The table below gives the formation energy, net spin moment per atom and density of states near the Fermi level of 6 crystals of space group P-62m, calculated with PBEsol in SIESTA.

| crystal | formation energy (eV/atom) | net moment per atom (μB) | DOS within 0.2 eV of the Fermi level (states/eV per atom) |
|---|---|---|---|
| MnAuP | 0.15 | 1.28 | 0.837 |
| Nb3Co3SiGe2 | -0.53 | 0.13 | 0.849 |
| MnNiP | -0.63 | 0.76 | 0.647 |
| MnCoP | -0.70 | 0.99 | 0.564 |
| Ti3Co3SiGe2 | -0.74 | 0.00 | 0.841 |
| Hf3Co3SiGe2 | -0.75 | 0.00 | 0.711 |

Taken as a whole, the table suggests that a higher formation energy usually accompanies a larger net spin moment per atom. One departure from the trend involves MnCoP and Nb3Co3SiGe2. The net spin moment per atom is 0.99 μB for MnCoP and 0.13 μB for Nb3Co3SiGe2, whereas the formation energy is -0.70 eV/atom and -0.53 eV/atom respectively, so the formation energy of MnCoP is lower despite its larger net spin moment per atom. A mean net spin moment per atom of 0.04 μB is found for the 3 crystals that contain germanium, and one of 1.01 μB for those that do not.